We calculated the work function and density of states near the Fermi level of 9 single layers that contain tellurium with LDA, using GPAW. The results are listed below. All structures had been relaxed beforehand with rev-vdW-DF2.

```
crystal     work function (eV)  DOS within 0.2 eV of the Fermi level (states/eV per atom)
HfVTe2S2                   5.3                                                       0.69
CoTe2                      5.1                                                       0.65
Ta2Te                      4.1                                                       0.75
HfTaTe4                    4.6                                                       0.55
TiMoTe4                    5.3                                                       0.67
PtTe                       4.9                                                       0.60
HfNbTe2Se2                 4.9                                                       0.55
HfVTe4                     5.0                                                       0.60
PtTeSe                     5.2                                                       0.40
```

Of all entries, Ta2Te has the highest density of states near the Fermi level (0.75 states/eV per atom) and PtTeSe the lowest density of states near the Fermi level (0.40 states/eV per atom). In this table the work function and the density of states near the Fermi level show no clear relation.